For 14 crystals of space group P-6m2, the table lists the elastic constant C11, formation energy and Young's modulus as computed with PET-OMat-S. I ran all calculations in UPET 0.3.1.

```
crystal,C11 (GPa),formation energy (eV/atom),Young's modulus (GPa)
CaY2SnS6,69.61,-1.37,20.6
Ta2Nb3N5,611.29,-1.17,537.0
Ta2W3N5,591.25,-0.59,393.6
NaSmNi4Si2,187.46,-0.43,86.8
DyFePd4,177.92,-0.37,113.3
ScTaMn4,234.17,-0.22,124.7
NbV4MoC6,517.45,-0.19,395.2
NiCuSn2,121.14,-0.13,84.0
Cr4AlSnC2,247.38,-0.06,175.7
Cu2SnSb,101.71,0.00,68.8
Fe5Ni,295.81,0.05,269.6
CdNi6Hg2Pb3,157.14,0.08,97.1
Y2MgC2,125.66,0.16,64.0
Ga3InC3,217.01,0.65,127.2
```

I observe a tendency for the elastic constant C11 to increase along with the Young's modulus, with some exceptions. Compare DyFePd4 and NaSmNi4Si2. The Young's modulus of DyFePd4 is higher (113.3 GPa against 86.8 GPa), but its elastic constant C11 is lower (177.92 GPa against 187.46 GPa), contrary to the tendency. Among the crystals, 3 contain tantalum. Their mean Young's modulus is 351.8 GPa, compared with 136.6 GPa for the others.